We ran SevenNet-l3i5 calculations in SevenNet 0.13.0 for 11 crystals of space group Imma and report their bulk modulus and volume per atom in the following table. Unlike the other columns, the mean atomic mass is simply worked out from the formula.

| crystal | mean atomic mass (u) | bulk modulus (GPa) | volume per atom (Å³) |
|---|---|---|---|
| MgAlGaO4 | 26.4 | 171 | 10.27 |
| CdAl2O4 | 32.9 | 187 | 10.95 |
| MgGaInO4 | 39.0 | 143 | 12.04 |
| NiPd | 82.6 | 168 | 13.41 |
| LaLuZr2O7 | 55.3 | 160 | 13.88 |
| MgZnNi | 49.5 | 103 | 14.59 |
| RbTeSeO6 | 43.1 | 102 | 14.59 |
| CsTeSeO6 | 48.4 | 101 | 14.90 |
| MgZnPt | 94.9 | 121 | 16.63 |
| MgZnPd | 65.4 | 103 | 16.65 |
| Sn3PbSeS3 | 92.3 | 53 | 26.17 |

As a rule, the bulk modulus tends to be lower where the volume per atom is larger. Compare MgZnPt and RbTeSeO6: MgZnPt has a larger volume per atom, 16.63 Å³ against 14.59 Å³, and still its bulk modulus of 121 GPa is higher than the 102 GPa of RbTeSeO6. Of all entries, CdAl2O4 has the highest bulk modulus (187 GPa), while Sn3PbSeS3 has the lowest (53 GPa).